Results for crystals that contain copper: net spin moment per atom and density of states near the Fermi level

Calculations with BLYP, run in SIESTA, provide the net spin moment per atom and density of states near the Fermi level of the 9 crystals that contain copper below. The calculations use crystal structures relaxed beforehand with another method, PBEsol. The mean atomic mass listed here derives from the formula and needs no calculation.

| crystal | structure | net moment per atom (μB) | DOS within 0.2 eV of the Fermi level (states/eV per atom) | mean atomic mass (u) |
|---|---|---|---|---|
| Ti2CoCu | P4/mmm | 0.1 | 1.294 | 55 |
| Co3Cu3Pt2 | P-4m2 | 0.7 | 1.091 | 95 |
| Ca2NiCuO6 | P4/mmm | 0.1 | 0.870 | 30 |
| V2Cu3Ir3 | P-4m2 | 0.2 | 0.844 | 109 |
| CoCu3 | Pmmm | 0.4 | 0.828 | 62 |
| Sc2V2CoCu | P4/mmm | 0.1 | 0.795 | 52 |
| Co3Cu2 | P-3m1 | 0.9 | 0.683 | 61 |
| CoCu3 | Cmmm | 0.3 | 0.669 | 62 |
| ScGaCuO4 | R3m | 0.1 | 0.440 | 35 |

The density of states near the Fermi level ranges from 0.440 states/eV per atom for ScGaCuO4 to 1.294 states/eV per atom for Ti2CoCu. The density of states near the Fermi level and the mean atomic mass show no clear relation in this table. A similar density of states near the Fermi level does not mean a similar mean atomic mass: V2Cu3Ir3 has 0.844 states/eV per atom and 109 u, CoCu3 (Pmmm) has 0.828 states/eV per atom and 62 u.

Whether all of these crystals can be made does not follow from such calculations. Some exist only on paper.